# Results for crystals of space group P4/mmm that contain sulfur: maximum atomic spin moments

The table lists maximum atomic spin moments for 9 crystals of space group P4/mmm that contain sulfur, calculated with PBEsol in GPAW. The column for mean atomic mass is computed from the formula alone.

| crystal | mean atomic mass (u) | max. spin moment of an atom (μB) |
|---|---|---|
| BaTi2Sb2S | 84.77 | 0.5 |
| Ce2TeS | 109.97 | 0.7 |
| Ba2CeCrS6 | 65.91 | 2.4 |
| Na5NiSO2 | 26.41 | 0.8 |
| Ba2CeMoS6 | 70.31 | 0.9 |
| Ba3Fe2SO5 | 57.79 | 3.2 |
| MnGeS2 | 47.92 | 4.0 |
| Na5NiSN2 | 25.97 | 0.5 |
| La2VCoS6 | 58.01 | 1.1 |

Sorting the entries by maximum atomic spin moment does not produce any clear trend in mean atomic mass.